Calculated effective hole mass, minimum direct gap and effective electron mass of crystals of space group R3m

Calculations with LDA in CP2K were carried out for 11 crystals of space group R3m, and the resulting effective hole mass, minimum direct gap and effective electron mass are collected below. Relaxation of the structures had been carried out beforehand with PBEsol.

\begin{tabular}{lrrr}
\hline
crystal & hole mass (mₑ) & minimum direct gap (eV) & electron mass (mₑ) \\
\hline
Al6GaN7 & 0.762 & 3.362 & 0.37 \\
MgScGaO4 & 1.405 & 3.221 & 0.41 \\
Al3GaAsP3 & 0.282 & 1.575 & 0.34 \\
Si4Ge & 0.192 & 1.254 & 0.26 \\
Ca2Zn3O5 & 0.957 & 1.226 & 0.24 \\
Al3Ga2As3P2 & 0.210 & 1.090 & 0.12 \\
Al3In2N5 & 0.556 & 1.064 & 0.18 \\
CuSbS2 & 0.250 & 1.031 & 0.68 \\
Zn3Cd2Se2S3 & 0.258 & 1.014 & 0.10 \\
Zn3Cd2Te4Se & 0.196 & 0.471 & 0.06 \\
Ga5As4P & 0.076 & 0.451 & 0.03 \\
\hline
\end{tabular}

At the ends of the range of the effective electron mass stand CuSbS2 (0.68 mₑ) and Ga5As4P (0.03 mₑ). A general tendency is seen: as the effective electron mass becomes larger, the minimum direct gap mostly becomes larger too. An exception is seen for CuSbS2 and Si4Ge: CuSbS2 has the larger effective electron mass of the two (0.68 mₑ against 0.26 mₑ), yet its minimum direct gap is smaller (1.031 eV against 1.254 eV). If the table is divided, the 3 crystals that contain zinc give a mean effective electron mass of 0.13 mₑ, and the others give 0.30 mₑ.